Using VASP, PBEsol calculations were carried out for 11 crystals that contain aluminium. The table holds their calculated volume per atom and bulk modulus.

| crystal | structure | volume per atom (Å³) | bulk modulus (GPa) |
|---|---|---|---|
| AlGa2B3N6 | Cm | 8.429 | 248.01 |
| Sc4AlN5 | Immm | 10.675 | 218.14 |
| LuAlN2 | P4/mmm | 11.111 | 209.45 |
| AlIn2N3 | P6_3mc | 13.774 | 151.96 |
| Y3Al2InN6 | P31m | 14.788 | 133.25 |
| Al2Ru | P4/mmm | 16.558 | 141.58 |
| Ti3AlGe | Pm-3m | 19.804 | 97.15 |
| LaMg2Al3 | P6/mmm | 21.499 | 59.67 |
| AlTlAsP | Pmn2_1 | 24.695 | 62.86 |
| AlGaIn2As4 | Cm | 25.443 | 63.29 |
| AlInAg2Te4 | I-4 | 31.429 | 47.07 |

In general, the volume per atom was smaller where the bulk modulus was higher. AlGaIn2As4 and LaMg2Al3 went against this tendency. AlGaIn2As4 had the higher bulk modulus (63.29 GPa against 59.67 GPa), yet its volume per atom (25.443 Å³) was larger than that of LaMg2Al3 (21.499 Å³). Averaged over the 5 crystals that contain nitrogen, the volume per atom was 11.755 Å³, against 23.238 Å³ for the rest. The largest volume per atom in the table belonged to AlInAg2Te4 (31.429 Å³), the smallest to AlGa2B3N6 (8.429 Å³).